**On the Poisson's ratio and Debye temperature of crystals of space group Pmma**

For 7 crystals of space group Pmma, the table gives the Poisson's ratio and Debye temperature. The values come from calculations with r2SCAN, carried out in the unnamed plane-wave code.

| crystal | Poisson's ratio | elastic Debye temperature (K) |
|---|---|---|
| ZrTaV4 | 0.44 | 213 |
| ZnCdPbO4 | 0.36 | 333 |
| ZnCdSnO4 | 0.34 | 406 |
| IrW | 0.27 | 414 |
| VWB4 | 0.25 | 740 |
| TaVB4 | 0.20 | 812 |
| VCrB4 | 0.16 | 1090 |

The Poisson's ratio ranges from 0.16 for VCrB4 to 0.44 for ZrTaV4. Sorted by Debye temperature, the crystals stand in exactly the reverse order of that by Poisson's ratio. A mean Poisson's ratio of 0.20 holds for the 3 crystals that contain boron. The rest have a mean of 0.35.